### Crystals of space group Pm that contain sulfur: lattice parameter b, mean nearest-neighbour distance and lattice parameter c

The table holds calculated lattice parameter b, mean nearest-neighbour distance and lattice parameter c for 7 crystals of space group Pm that contain sulfur. The method was PBE+D3(BJ), and the program was SIESTA 5.4.2.

| crystal | b (Å) | mean nearest-neighbour distance (Å) | c (Å) |
|---|---|---|---|
| ZnHg5S6 | 4.1145 | 2.4745 | 10.129 |
| Zn5Hg3S8 | 3.9186 | 2.3586 | 12.789 |
| Zn5Cd3S8 | 3.9032 | 2.3600 | 12.785 |
| CdHg5S6 | 4.2016 | 2.5599 | 10.261 |
| Zn5CdHg2S8 | 3.9121 | 2.3588 | 12.778 |
| Hg5PbS6 | 4.2737 | 2.5772 | 10.660 |
| Zn5Cd2HgS8 | 3.9079 | 2.3602 | 12.780 |

Of all the crystals, Hg5PbS6 has the largest mean nearest-neighbour distance. It is 2.5772 Å. At the other end stands Zn5Hg3S8, with 2.3586 Å. There is a trend. A larger mean nearest-neighbour distance tends to go with a smaller lattice parameter c. Not every pair follows the trend. Take Hg5PbS6 and ZnHg5S6, with a mean nearest-neighbour distance of 2.5772 Å and 2.4745 Å. The lattice parameter c values are 10.660 Å and 10.129 Å. So the lattice parameter c of Hg5PbS6 is larger, against the trend.